We calculated the distance to the site's neighbours and substitution energy of 11 gallium-doped crystals with SevenNet-l3i5, running the calculations in SevenNet 0.13.0. The table gathers the results.

```json
[
  {"crystal": "SrMg2FeH8", "crystal structure": "P-3m1", "defect": "Ga-doped, cell of 36 atoms", "mean distance to neighbours (Å)": 1.75, "substitution energy (eV)": 1.25},
  {"crystal": "HgSO4", "crystal structure": "–", "defect": "Ga-doped, sheet, cell of 24 atoms", "mean distance to neighbours (Å)": 1.87, "substitution energy (eV)": -3.04},
  {"crystal": "Si2CO2", "crystal structure": "–", "defect": "Ga-doped, sheet, cell of 20 atoms", "mean distance to neighbours (Å)": 1.93, "substitution energy (eV)": 1.03},
  {"crystal": "Al3InN4", "crystal structure": "P-43m", "defect": "Ga-doped, cell of 32 atoms", "mean distance to neighbours (Å)": 1.97, "substitution energy (eV)": -1.57},
  {"crystal": "Si5SnC6", "crystal structure": "P3m1", "defect": "Ga-doped, cell of 48 atoms", "mean distance to neighbours (Å)": 2.04, "substitution energy (eV)": -1.52},
  {"crystal": "ZnIn4CdO8", "crystal structure": "F-43m", "defect": "Ga-doped, cell of 28 atoms", "mean distance to neighbours (Å)": 2.07, "substitution energy (eV)": -0.51},
  {"crystal": "Si3Sn", "crystal structure": "P3m1", "defect": "Ga-doped, cell of 36 atoms", "mean distance to neighbours (Å)": 2.44, "substitution energy (eV)": -0.36},
  {"crystal": "Si4Ge5Sn", "crystal structure": "I-4", "defect": "Ga-doped, cell of 30 atoms", "mean distance to neighbours (Å)": 2.49, "substitution energy (eV)": -0.08},
  {"crystal": "CoNiSi4", "crystal structure": "Pmmn", "defect": "Ga-doped, cell of 24 atoms", "mean distance to neighbours (Å)": 2.58, "substitution energy (eV)": 0.31},
  {"crystal": "NaZnAs", "crystal structure": "P4/nmm", "defect": "Ga-doped, cell of 24 atoms", "mean distance to neighbours (Å)": 2.60, "substitution energy (eV)": 0.20},
  {"crystal": "TiTaSi4", "crystal structure": "F222", "defect": "Ga-doped, cell of 36 atoms", "mean distance to neighbours (Å)": 2.87, "substitution energy (eV)": 0.40}
]
```

The highest substitution energy belongs to Ga-doped SrMg2FeH8 (1.25 eV), the lowest to Ga-doped HgSO4 (−3.04 eV). The distance to the site's neighbours and the substitution energy do not follow each other in any clear way across these crystals.